The following table holds calculated values of the minimum direct gaps for 9 crystals that contain selenium. The calculations were done with DD-RSH-CAM in VASP 6.6.1. Before these calculations, the structures were relaxed with PBEsol. Unlike the other columns, the mean atomic mass follows from the formula and not from the calculations.

<table>
<tr><th>crystal</th><th>structure</th><th>mean atomic mass (u)</th><th>minimum direct gap (eV)</th></tr>
<tr><td>NbAu3Te3Se</td><td>R3m</td><td>143</td><td>1.9</td></tr>
<tr><td>NbCu3Te3Se</td><td>R3m</td><td>93</td><td>2.2</td></tr>
<tr><td>NbAg3Te3Se</td><td>R3m</td><td>110</td><td>2.3</td></tr>
<tr><td>Y2Se3</td><td>P-3m1</td><td>83</td><td>2.5</td></tr>
<tr><td>Sc2Se3</td><td>P-3m1</td><td>65</td><td>3.3</td></tr>
<tr><td>Li3NbTe3Se</td><td>R3m</td><td>72</td><td>3.4</td></tr>
<tr><td>Na6SeS2</td><td>I4/mmm</td><td>31</td><td>4.3</td></tr>
<tr><td>K6SeS2</td><td>I4/mmm</td><td>42</td><td>4.5</td></tr>
<tr><td>Li6SeS2</td><td>I4/mmm</td><td>21</td><td>5.3</td></tr>
</table>

The minimum direct gap ranges from 1.9 eV for NbAu3Te3Se to 5.3 eV for Li6SeS2. Where the minimum direct gap is larger, the mean atomic mass is mostly lower. Against this tendency, NbAg3Te3Se has a larger minimum direct gap than NbCu3Te3Se (2.3 eV against 2.2 eV) and still a higher mean atomic mass (110 u against 93 u). The 3 crystals that contain sulfur have a mean minimum direct gap of 4.7 eV, and the others one of 2.6 eV. When one element is exchanged for heavier members of the same group, as in Li6SeS2 5.3 eV, Na6SeS2 4.3 eV, K6SeS2 4.5 eV, the minimum direct gap does not rise or fall throughout.